We calculated the band gaps for 8 crystals of space group P6_222, using LDA in GPAW, and collected the results in the table that follows. All crystal structures had been relaxed with PBE before these calculations were run. Unlike the other columns, the mean atomic mass follows from the formula alone.

```
crystal	band gap (eV)	mean atomic mass (u)
CO2	6.001	14.7
SiO2	5.328	20.0
TiO2	3.273	26.6
GeO2	2.867	34.9
SnO2	1.682	50.2
NbGe2	0.000	79.4
WPb2	0.000	199.4
Mg2Ni	0.000	35.8
```

On the whole, the larger the band gap, the lower the mean atomic mass, as a rule rather than without fail. Compare SnO2 with Mg2Ni. The band gap is larger for SnO2 (1.682 eV against 0.000 eV), but the mean atomic mass of SnO2 is higher (50.2 u against 35.8 u).